Table of mean nearest-neighbour distance, transverse speed of sound, maximum zone-centre phonon frequency without LO shift and Young's modulus for crystals of four elements

Values of mean nearest-neighbour distance, transverse speed of sound, maximum zone-centre phonon frequency without LO shift and Young's modulus for 15 crystals of four elements. They were calculated in UPET with PET-OMat-S.

```json
[
  {"crystal": "InAgAuPd (P3m1)", "mean nearest-neighbour distance (Å)": 2.805, "transverse speed of sound (km/s)": 1.2, "max. phonon at Γ, no LO shift (cm⁻¹)": 186, "Young's modulus (GPa)": 50.67},
  {"crystal": "MnZn3Te3Se (Amm2)", "mean nearest-neighbour distance (Å)": 2.593, "transverse speed of sound (km/s)": 1.9, "max. phonon at Γ, no LO shift (cm⁻¹)": 192, "Young's modulus (GPa)": 47.08},
  {"crystal": "Ti2TaNi6Pt3 (Pmm2)", "mean nearest-neighbour distance (Å)": 2.602, "transverse speed of sound (km/s)": 2.7, "max. phonon at Γ, no LO shift (cm⁻¹)": 284, "Young's modulus (GPa)": 237.23},
  {"crystal": "CoCu2SiTe4 (I-42m)", "mean nearest-neighbour distance (Å)": 2.573, "transverse speed of sound (km/s)": 1.8, "max. phonon at Γ, no LO shift (cm⁻¹)": 309, "Young's modulus (GPa)": 47.54},
  {"crystal": "MgCdSeS (Pmm2)", "mean nearest-neighbour distance (Å)": 2.537, "transverse speed of sound (km/s)": 2.1, "max. phonon at Γ, no LO shift (cm⁻¹)": 315, "Young's modulus (GPa)": 44.79},
  {"crystal": "MgSnBiP (I2_12_12_1)", "mean nearest-neighbour distance (Å)": 2.662, "transverse speed of sound (km/s)": 1.8, "max. phonon at Γ, no LO shift (cm⁻¹)": 323, "Young's modulus (GPa)": 44.07},
  {"crystal": "MgCdSeS (Cm)", "mean nearest-neighbour distance (Å)": 2.529, "transverse speed of sound (km/s)": 2.1, "max. phonon at Γ, no LO shift (cm⁻¹)": 330, "Young's modulus (GPa)": 44.76},
  {"crystal": "Li4SiGeTe6 (Cm)", "mean nearest-neighbour distance (Å)": 2.618, "transverse speed of sound (km/s)": 1.6, "max. phonon at Γ, no LO shift (cm⁻¹)": 374, "Young's modulus (GPa)": 27.50},
  {"crystal": "MgCu2SiS4 (I-42m)", "mean nearest-neighbour distance (Å)": 2.236, "transverse speed of sound (km/s)": 3.0, "max. phonon at Γ, no LO shift (cm⁻¹)": 486, "Young's modulus (GPa)": 78.58},
  {"crystal": "SrMnNO2 (P4/mmm)", "mean nearest-neighbour distance (Å)": 2.109, "transverse speed of sound (km/s)": 3.5, "max. phonon at Γ, no LO shift (cm⁻¹)": 554, "Young's modulus (GPa)": 157.54},
  {"crystal": "ZrHf2TiN4 (P2/m)", "mean nearest-neighbour distance (Å)": 2.234, "transverse speed of sound (km/s)": 3.7, "max. phonon at Γ, no LO shift (cm⁻¹)": 562, "Young's modulus (GPa)": 348.81},
  {"crystal": "ZrNbCN (I4_1md)", "mean nearest-neighbour distance (Å)": 2.243, "transverse speed of sound (km/s)": 4.6, "max. phonon at Γ, no LO shift (cm⁻¹)": 603, "Young's modulus (GPa)": 388.96},
  {"crystal": "Ba2TaAlO6 (Fm-3m)", "mean nearest-neighbour distance (Å)": 2.171, "transverse speed of sound (km/s)": 3.5, "max. phonon at Γ, no LO shift (cm⁻¹)": 747, "Young's modulus (GPa)": 227.08},
  {"crystal": "Li2WSnO6 (R3)", "mean nearest-neighbour distance (Å)": 1.967, "transverse speed of sound (km/s)": 3.7, "max. phonon at Γ, no LO shift (cm⁻¹)": 830, "Young's modulus (GPa)": 215.88},
  {"crystal": "TiMoHN (R3m)", "mean nearest-neighbour distance (Å)": 2.095, "transverse speed of sound (km/s)": 4.1, "max. phonon at Γ, no LO shift (cm⁻¹)": 944, "Young's modulus (GPa)": 306.27}
]
```

- ZrNbCN has the highest transverse speed of sound in the table, 4.6 km/s. InAgAuPd has the lowest transverse speed of sound, 1.2 km/s.
- Transverse speed of sound and mean nearest-neighbour distance tend to move in opposite directions. Where the transverse speed of sound is higher, the mean nearest-neighbour distance is mostly smaller.
- Compare ZrNbCN with SrMnNO2. ZrNbCN has the higher transverse speed of sound (4.6 km/s against 3.5 km/s), but its mean nearest-neighbour distance is larger (2.243 Å against 2.109 Å).
- The mean transverse speed of sound is 4.0 km/s over the 4 crystals that contain nitrogen. Over the others it is 2.3 km/s.

The calculations say nothing about whether all these crystals can be made. Several are hypothetical.